Point defects in crystals that contain carbon: maximum shift of a host atom and density of states near the Fermi level

Below are maximum shift of a host atom and density of states near the Fermi level of 15 point defects in crystals that contain carbon. All values were calculated in VASP with r2SCAN.

<table>
<tr><th>crystal</th><th>crystal structure</th><th>defect</th><th>max. shift of a host atom (Å)</th><th>DOS within 0.4 eV of the Fermi level (states/eV per atom)</th></tr>
<tr><td>TaMo2Si2C5</td><td>P3m1</td><td>C vacancy (site 2 of 5), cell of 39 atoms</td><td>0.427</td><td>0.459</td></tr>
<tr><td>Nb6C5N</td><td>P-31m</td><td>C vacancy (site 1 of 3), cell of 35 atoms</td><td>0.118</td><td>0.413</td></tr>
<tr><td>Hf2Nb2PC2N</td><td>I4/mmm</td><td>P vacancy, cell of 31 atoms</td><td>0.133</td><td>0.372</td></tr>
<tr><td>TaNbC2</td><td>R-3m</td><td>Ta-on-Nb antisite, cell of 32 atoms</td><td>0.014</td><td>0.326</td></tr>
<tr><td>NbSiC2</td><td>P6_3mc</td><td>C vacancy (4-fold site), cell of 31 atoms</td><td>0.472</td><td>0.322</td></tr>
<tr><td>TiTaCN</td><td>R3m</td><td>B interstitial, cell of 29 atoms</td><td>0.591</td><td>0.314</td></tr>
<tr><td>Zr2CO</td><td>P4/mmm</td><td>Zr vacancy (next to 4 C and 2 O), cell of 31 atoms</td><td>0.081</td><td>0.311</td></tr>
<tr><td>Hf2TiCN2</td><td>P3m1</td><td>N vacancy (next to 6 Hf), cell of 23 atoms</td><td>0.029</td><td>0.310</td></tr>
<tr><td>ZrTa2C3</td><td>P2/m</td><td>Ta vacancy (site 1 of 3), cell of 23 atoms</td><td>0.159</td><td>0.210</td></tr>
<tr><td>Hf2CN</td><td>R-3m</td><td>C-on-N antisite, cell of 28 atoms</td><td>0.017</td><td>0.202</td></tr>
<tr><td>ZrHf3C2N2</td><td>I4/mmm</td><td>Hf vacancy (next to 2 C and 4 N), cell of 31 atoms</td><td>0.119</td><td>0.168</td></tr>
<tr><td>WSi4C5</td><td>R3m</td><td>W interstitial, cell of 41 atoms</td><td>0.270</td><td>0.150</td></tr>
<tr><td>Ge2Sn5C3</td><td>P3m1</td><td>Ge vacancy (site 1 of 2), cell of 29 atoms</td><td>0.399</td><td>0.149</td></tr>
<tr><td>Si4Ge2SnC3</td><td>P3m1</td><td>Ge vacancy (3-fold site), cell of 29 atoms</td><td>0.464</td><td>0.134</td></tr>
<tr><td>Si3Ge3SnC</td><td>Pmm2</td><td>Si-on-Sn antisite, cell of 32 atoms</td><td>0.184</td><td>0.108</td></tr>
</table>

Across the table, maximum shift of a host atom and density of states near the Fermi level vary without a clear relation. For the C vacancy in NbSiC2 the maximum shift of a host atom is 0.472 Å and the density of states near the Fermi level 0.322 states/eV per atom, for the Ge vacancy in Si4Ge2SnC3 they are 0.464 Å and 0.134 states/eV per atom. Similar maximum shift of a host atom, clearly different density of states near the Fermi level. The density of states near the Fermi level is highest for the C vacancy in TaMo2Si2C5 (0.459 states/eV per atom) and lowest for the Si-on-Sn antisite in Si3Ge3SnC (0.108 states/eV per atom).